For 6 point defects in crystals that contain niobium, the density of states near the Fermi level and defect formation energy were calculated with LDA using GPAW. The results are tabulated below.

| crystal | crystal structure | defect | DOS within 0.4 eV of the Fermi level (states/eV per atom) | defect formation energy (eV) |
|---|---|---|---|---|
| BaNbO3 | P6_3/mmc | H interstitial, cell of 31 atoms | 0.22 | 0.95 |
| NbReB4 | P-6m2 | B vacancy (site 1 of 6), cell of 47 atoms | 0.32 | 2.35 |
| Ta3Nb2C5 | C2/m | Ta-on-Nb antisite, cell of 30 atoms | 0.33 | -0.06 |
| NbSiC2 | P6_3mc | Si-on-C antisite (next to 1 Nb and 3 Si), cell of 32 atoms | 0.37 | 1.63 |
| TiNbAl6 | C2/m | Al vacancy (next to 8 Al, 2 Nb and 2 Ti), cell of 23 atoms | 0.48 | 2.57 |
| TaNbC | P2/m | Ta vacancy, cell of 23 atoms | 0.51 | 5.39 |

The table showed a tendency for the density of states near the Fermi level to be higher in crystals whose defect formation energy was higher. Against this tendency, the density of states near the Fermi level of the H interstitial in BaNbO3 (0.22 states/eV per atom) was lower than that of the Ta-on-Nb antisite in Ta3Nb2C5 (0.33 states/eV per atom), even though the H interstitial in BaNbO3 had the higher defect formation energy (0.95 eV against -0.06 eV). Of the crystals in the table, the Ta vacancy in TaNbC had the highest density of states near the Fermi level (0.51 states/eV per atom) and the H interstitial in BaNbO3 the lowest density of states near the Fermi level (0.22 states/eV per atom).

Neutral defects only. Energies are for atoms exchanged with the pure elements.